The table lists the density of states near the Fermi level and work function of 6 sheets that contain sulfur. We calculate all values with optB88-vdW in SIESTA. Before computing these values, we optimize the structures with PBE+D3(BJ).

| crystal | form | DOS within 0.2 eV of the Fermi level (states/eV per atom) | work function (eV) |
|---|---|---|---|
| ReSeS | 4 layers | 0.7 | 4.47 |
| TaNbS4 | 2 layers | 0.5 | 5.49 |
| Nb2CS2 | 3 layers | 0.3 | 5.75 |
| VWS4 | 2 layers | 0.5 | 5.99 |
| TiSnSe2S2 | single layer | 0.2 | 6.06 |
| TaS2 | 3 layers | 0.8 | 6.21 |

In this set, the work function does not follow the density of states near the Fermi level in any evident way. The density of states near the Fermi level ranges from 0.2 states/eV per atom for TiSnSe2S2 to 0.8 states/eV per atom for TaS2.